**Poisson's ratio, Grüneisen parameter, elastic constant C44 and maximum zone-centre phonon frequency without LO shift of crystals that contain tantalum**

Calculated values of the Poisson's ratio, Grüneisen parameter, elastic constant C44 and maximum zone-centre phonon frequency without LO shift for 8 crystals that contain tantalum are summarized below. The calculations used PET-OMAD-S as implemented in UPET 0.3.1.

```
crystal  structure  Poisson's ratio  Grüneisen parameter at 300 K  C44 (GPa)  max. phonon at Γ, no LO shift (cm⁻¹)
Ta2VN3       P-6m2            0.225                           1.7      193.6                                   625
Ta2NbN3      P-6m2            0.238                           1.7      184.6                                   604
TaO          Pm-3m            0.267                           1.6      122.8                                   546
TaW2        I4/mmm            0.332                           1.6       99.2                                   197
Ta2Co       I4/mcm            0.348                           1.9       81.1                                   289
TaMo3       P4/mmm            0.343                           1.6       67.8                                   246
TaGa3       I4/mmm            0.312                           2.6       58.1                                   218
TiTaMo2    Heusler            0.413                           1.7       24.8                                   266
```

The Poisson's ratio ranges from 0.225 for Ta2VN3 to 0.413 for TiTaMo2. As a rule, though not without exceptions, the crystals with the higher Poisson's ratios show the lower elastic constants C44. Compared with TaGa3, Ta2Co has a higher Poisson's ratio (0.348 versus 0.312) but an elastic constant C44 that is higher (81.1 GPa versus 58.1 GPa), contrary to the general tendency.